For 12 point defects in crystals that contain germanium, the density of states near the Fermi level and distance to the site's neighbours were calculated with PBEsol, using GPAW, and the results are collected in the following table.

```
crystal   crystal structure                      defect  DOS within 0.4 eV of the Fermi level (states/eV per atom)  mean distance to neighbours (Å)
Si2GeC                  R3m  As-doped, cell of 32 atoms                                                      0.161                            2.417
Ge                  diamond                    6.25% As                                                      0.200                            2.530
Si7Ge                    R3  Al-doped, cell of 32 atoms                                                      0.146                            2.467
Si4Ge5Sn                R3m   B-doped, cell of 30 atoms                                                      0.090                            2.146
NiPdSiGe               Pmm2                      25% Cu                                                      0.351                            2.646
Si2Ge5C                P3m1                       5% In                                                      0.137                            2.164
Pd2SiGe              P2_1/m                      25% Zn                                                      0.247                            2.640
W4Si5Ge3               Amm2                       5% Al                                                      0.208                            2.663
SiGePbC                P3m1                      25% Sb                                                      0.248                            2.549
Si6Ge5C                P3m1   V-doped, cell of 36 atoms                                                      0.165                            2.402
W2Si3Ge                Amm2                      25% Bi                                                      0.196                            2.758
WSiGe                  I4mm  Mo-doped, cell of 27 atoms                                                      0.196                            2.657
```

Of the crystals listed, NiPdSiGe with 25% Cu has the highest density of states near the Fermi level (0.351 states/eV per atom), while B-doped Si4Ge5Sn has the lowest density of states near the Fermi level (0.090 states/eV per atom). If the crystals are compared pairwise, the one with the larger distance to the site's neighbours mostly also has the higher density of states near the Fermi level.

If W2Si3Ge with 25% Bi is compared with SiGePbC with 25% Sb, the tendency is seen to be reversed. The distance to the site's neighbours of W2Si3Ge with 25% Bi (2.758 Å) is larger than that of SiGePbC with 25% Sb (2.549 Å), whereas its density of states near the Fermi level (0.196 states/eV per atom) is lower than that of SiGePbC with 25% Sb (0.248 states/eV per atom). A similar distance to the site's neighbours does not guarantee a similar density of states near the Fermi level. For NiPdSiGe with 25% Cu and Mo-doped WSiGe, the distance to the site's neighbours is 2.646 Å and 2.657 Å, but the density of states near the Fermi level is 0.351 states/eV per atom and 0.196 states/eV per atom.